**Computed effective electron mass, mean nearest-neighbour distance, band gap and effective hole mass for a set of crystals that contain zinc**

The effective electron mass, mean nearest-neighbour distance, band gap and effective hole mass given here for 14 crystals that contain zinc were obtained by calculation, with WC as the method and SIESTA as the code.

| crystal | structure | electron mass (mₑ) | mean nearest-neighbour distance (Å) | band gap (eV) | hole mass (mₑ) |
|---|---|---|---|---|---|
| Zn2TeSe | R3m | 0.081 | 2.5091 | 0.540 | 0.186 |
| Zn4Hg4Se3S5 | Cm | 0.074 | 2.3921 | 0.621 | 0.222 |
| Zn6Te3Se2S | P31m | 0.116 | 2.4361 | 0.621 | 0.249 |
| MgZn2Se3 | Imm2 | 0.127 | 2.4841 | 1.692 | 0.310 |
| Zn3Cd2Se2S3 | R3m | 0.110 | 2.4188 | 0.824 | 0.347 |
| MgZnSe2 | Pmn2_1 | 0.140 | 2.4927 | 1.887 | 0.372 |
| ZnGeN2 | I-42d | 0.169 | 1.9198 | 1.637 | 0.390 |
| MgZnCdS3 | P3m1 | 0.178 | 2.4149 | 1.785 | 0.446 |
| Ca2Zn2S3O | Pmm2 | 0.269 | 2.4204 | 1.641 | 0.460 |
| Zn3Be2Se2S3 | R3m | 0.202 | 2.2740 | 2.156 | 0.461 |
| MgZn2CdO4 | I-42m | 0.170 | 2.0062 | 0.900 | 0.509 |
| Mg2Zn5CdO8 | Pm | 0.184 | 1.9792 | 1.015 | 0.670 |
| Ba2ZnB2O6 | R-3m | 0.456 | 1.7075 | 3.731 | 1.203 |
| ZnCdGe2O6 | R3 | 0.195 | 1.9463 | 1.746 | 2.263 |

The largest mean nearest-neighbour distance in this set belongs to Zn2TeSe (2.5091 Å), and the smallest mean nearest-neighbour distance belongs to Ba2ZnB2O6 (1.7075 Å). The two properties tend to move in opposite directions: where the effective hole mass is larger, the mean nearest-neighbour distance is usually smaller. Not every pair fits the tendency. The effective hole mass of MgZnSe2 (0.372 mₑ) is larger than that of Zn4Hg4Se3S5 (0.222 mₑ), but the mean nearest-neighbour distance of MgZnSe2, 2.4927 Å, is larger than the 2.3921 Å found for Zn4Hg4Se3S5. As is common for WC, the calculated band gaps are typically smaller than measured band gaps.